Here we collect 9 crystals that contain platinum. For each, the bulk modulus, volume per atom, maximum zone-centre phonon frequency without LO shift and shear modulus were calculated with EAM, using LAMMPS 22 Jul 2025.

```
crystal             bulk modulus (GPa)  volume per atom (Å³)  max. phonon at Γ, no LO shift (cm⁻¹)  shear modulus (GPa)
Cu2AgPt (C2/m)                  127.84                 13.66                                   240                 41.5
Fe2Ni3PdPt2 (Pmm2)              182.99                 12.34                                   265                 53.4
Co3NiPdPt (Pmm2)                191.23                 12.32                                   276                 57.5
CoNiPt (I4mm)                   192.52                 12.02                                   273                 56.4
AgAuPt2 (P2/m)                  208.98                 15.57                                   193                 46.8
Pd5Pt (Pmmm)                    212.64                 14.66                                   212                 57.3
Fe4CoPt5 (P4/mmm)               217.28                 12.85                                   239                 59.4
Fe2Co3Pt (Cmmm)                 225.79                 11.43                                   319                 77.8
CoPd2Pt (Cm)                    244.79                 13.84                                   238                 68.8
```

There is a general tendency for the volume per atom to be smaller in crystals whose maximum zone-centre phonon frequency without LO shift is higher. An exception appears with Cu2AgPt and Fe4CoPt5. The volume per atom of Cu2AgPt is larger (13.66 Å³, against 12.85 Å³ for Fe4CoPt5), even though Cu2AgPt has the higher maximum zone-centre phonon frequency without LO shift (240 cm⁻¹, against 239 cm⁻¹). Averaged over the 5 crystals that contain cobalt, the volume per atom is 12.49 Å³, compared with 14.06 Å³ for the remaining crystals. AgAuPt2 has the largest volume per atom of the table, 15.57 Å³. At the other end is Fe2Co3Pt, with 11.43 Å³.